Calculated net spin moment per atom, degree of spin polarisation near the Fermi level and density of states near the Fermi level of crystals that contain boron

For 12 crystals that contain boron, the table gives the net spin moment per atom, degree of spin polarisation near the Fermi level and density of states near the Fermi level. These are calculated values, obtained with PBE in VASP. The atomic positions and cell shapes come from an earlier relaxation with PBEsol.

```
crystal          net moment per atom (μB)  degree of spin polarisation (%)  DOS within 0.2 eV of the Fermi level (states/eV per atom)
CoPdB (Fmmm)                          0.3                            45.83                                                       0.85
NbMnB (Fmmm)                          0.3                            12.98                                                       0.76
MnAl2B6 (C2/m)                        0.2                            10.99                                                       0.27
FeB (Pnma)                            0.6                            74.18                                                       0.78
MnFe3B4 (Pm)                          0.7                            67.96                                                       0.60
FeCoB2 (I-4m2)                        0.4                            43.56                                                       0.55
TaMnB4 (R3m)                          0.2                            15.20                                                       0.40
MnB (Pnma)                            0.9                            28.51                                                       0.54
Al2FeB6 (C2/m)                        0.2                            10.25                                                       0.23
MnCoB2 (I-4m2)                        0.4                            31.36                                                       0.60
CoNiB (Fmmm)                          0.2                            19.64                                                       0.80
FeMoB2 (Pmc2_1)                       0.4                            38.56                                                       0.60
```

There is a tendency for the degree of spin polarisation near the Fermi level and the net spin moment per atom to rise together: crystals with a higher degree of spin polarisation near the Fermi level usually have a larger net spin moment per atom. CoPdB and MnB go against this. Although CoPdB has the higher degree of spin polarisation near the Fermi level of the two (45.83 % and 28.51 %), its net spin moment per atom of 0.3 μB is smaller than the 0.9 μB of MnB. Of all the crystals in the table, FeB has the highest degree of spin polarisation near the Fermi level, 74.18 %, and Al2FeB6 the lowest, 10.25 %. The 5 crystals that contain iron have a mean degree of spin polarisation near the Fermi level of 46.90 %, the others one of 23.50 %.